**Computed band gaps of selected crystals of space group I-42m**

In the table, calculated values of the band gaps are given for 10 crystals of space group I-42m. The calculations were performed with GPAW 26.7.0 at the LDA level. Prior to these calculations, the structures were relaxed with PBEsol. The mean atomic mass was determined from the formula of each crystal, not from the calculations.

\begin{tabular}{lrr}
\hline
crystal & mean atomic mass (u) & band gap (eV) \\
\hline
MnIn2SnTe4 & 114.21 & 0.0 \\
Ga4Sb2AsP & 78.54 & 0.0 \\
FeCu2SnSe4 & 77.19 & 0.0 \\
GaIn3S4 & 67.80 & 0.0 \\
TiCu2HgS4 & 62.97 & 0.3 \\
CdCu2SnS4 & 60.81 & 0.0 \\
Rb2KTaO8 & 43.25 & 3.1 \\
Rb3NbO8 & 39.78 & 2.8 \\
KLaTi2O6 & 36.97 & 1.9 \\
MgZn3O4 & 35.56 & 1.3 \\
\hline
\end{tabular}

A higher mean atomic mass is, in most cases, accompanied by a smaller band gap. Rb2KTaO8 goes against this: its mean atomic mass is higher than that of MgZn3O4 (43.25 u against 35.56 u), yet its band gap is larger (3.1 eV against 1.3 eV). The 4 crystals that contain oxygen have a mean band gap of 2.3 eV, while the mean for the others is 0.0 eV.